We calculated the density of states near the Fermi level and maximum atomic spin moment of 10 crystals that contain manganese using r2SCAN as implemented in VASP 6.6.1, and the results are collected in the following table. Prior to these calculations, all structures were relaxed with PBE. The mean atomic mass is not a calculated result but follows directly from the chemical formula.

| crystal | structure | DOS within 0.2 eV of the Fermi level (states/eV per atom) | max. spin moment of an atom (μB) | mean atomic mass (u) |
|---|---|---|---|---|
| Mn3GaFe3Ge | P4mm | 0.652 | 2.995 | 59.3 |
| Mn2Al4NiAg | Pmmm | 0.445 | 3.073 | 48.0 |
| MnNiP | P-62m | 0.587 | 3.272 | 48.2 |
| MnAlInCu | P4mm | 0.378 | 3.286 | 65.1 |
| Mn6GaCdC2 | P4/mmm | 0.556 | 3.370 | 53.6 |
| MnCuP | P4/nmm | 0.173 | 3.481 | 49.8 |
| MnNiGe | P6_3/mmc | 0.562 | 3.606 | 62.1 |
| Mn2PbSb | P-6m2 | 0.370 | 3.731 | 109.7 |
| MnFe3Ni2Pd2 | P4mm | 0.668 | 3.822 | 69.1 |
| MnCoPd3Pt3 | Pmm2 | 0.726 | 4.108 | 127.3 |

The maximum atomic spin moment is largest for MnCoPd3Pt3 (4.108 μB) and smallest for Mn3GaFe3Ge (2.995 μB). In general, a higher mean atomic mass goes along with a larger maximum atomic spin moment in this set. For Mn3GaFe3Ge and MnNiP the tendency does not hold. With 59.3 u, the mean atomic mass of Mn3GaFe3Ge is higher than the 48.2 u of MnNiP, yet its maximum atomic spin moment, 2.995 μB, is smaller than 3.272 μB.